Calculations with PET-OMAD-S in UPET give the volume per atom and Debye temperature of the 20 crystals of space group P4/mmm collected in the table. Unlike the other columns, the mean atomic mass was not calculated but taken from the formula.

```
crystal	volume per atom (Å³)	elastic Debye temperature (K)	mean atomic mass (u)
BiSe3	24.916	180	111.47
Ta2Al5Pt	15.758	369	86.49
Al2RhRu	13.103	511	64.49
LaPd2Pb	21.726	140	139.74
CsAu4Se3	23.827	117	144.71
AlRh2W	13.775	443	104.16
Pb2TeSe	31.117	168	155.24
LaScAs2	24.933	257	83.43
PtIr	14.532	347	193.65
PdPt	14.711	249	150.75
LuBi2IO4	17.841	267	97.98
SrCa2BiN	24.413	328	78.15
Ca2AsH	21.189	387	39.02
LiZnPt2	13.121	281	115.62
TaCo2Rh	12.497	464	100.43
NbRh	15.308	359	97.91
LaPdPb2	25.229	157	164.93
ReWO6	13.488	585	58.26
CdPtTeSe	21.677	203	128.52
TiGaN2	9.460	775	36.40
```

Of all the crystals listed, TiGaN2 has the highest Debye temperature (775 K) and CsAu4Se3 the lowest (117 K). As a rule, though not always, the crystals whose Debye temperature is higher are those whose volume per atom is smaller.

The tendency has exceptions. One is Ca2AsH, which has a higher Debye temperature than LiZnPt2 (387 K against 281 K) but a volume per atom of 21.189 Å³, larger than the 13.121 Å³ of LiZnPt2. A similar departure is seen with LaScAs2 and LaPd2Pb. The Debye temperature of LaScAs2 is higher than that of LaPd2Pb, 257 K against 140 K, but its volume per atom, 24.933 Å³, is larger than that of LaPd2Pb, which is 21.726 Å³.